**Computed band gaps across crystals that contain chlorine**

This table gathers calculated values of band gaps for 8 crystals that contain chlorine. The calculations used LDA (VWN) and were run in FLEUR. Before the calculations, the structures were relaxed using PBEsol. The mean atomic mass comes from the formula alone and needs no calculation.

```
crystal              band gap (eV)  mean atomic mass (u)
LiCl (rock salt)              6.22                 21.20
CaCl2 (fluorite)              4.51                 36.99
Na5BrCl4 (R-3m)               3.93                 33.67
LiAgCl2 (R-3m)                2.34                 46.43
Rb2SnCl6 (Fm-3m)              2.27                 55.82
Cs2AgBiCl6 (Fm-3m)            1.52                 79.54
MgZr2As3Cl (P4/mmm)           0.00                 66.71
ZrNbCl6 (Fm-3m)               0.00                 49.60
```

Crystals with a larger band gap tend to have a lower mean atomic mass. Compare Cs2AgBiCl6 and ZrNbCl6: the band gap is larger for Cs2AgBiCl6 (1.52 eV against 0.00 eV), while the mean atomic mass of Cs2AgBiCl6 is higher (79.54 u against 49.60 u).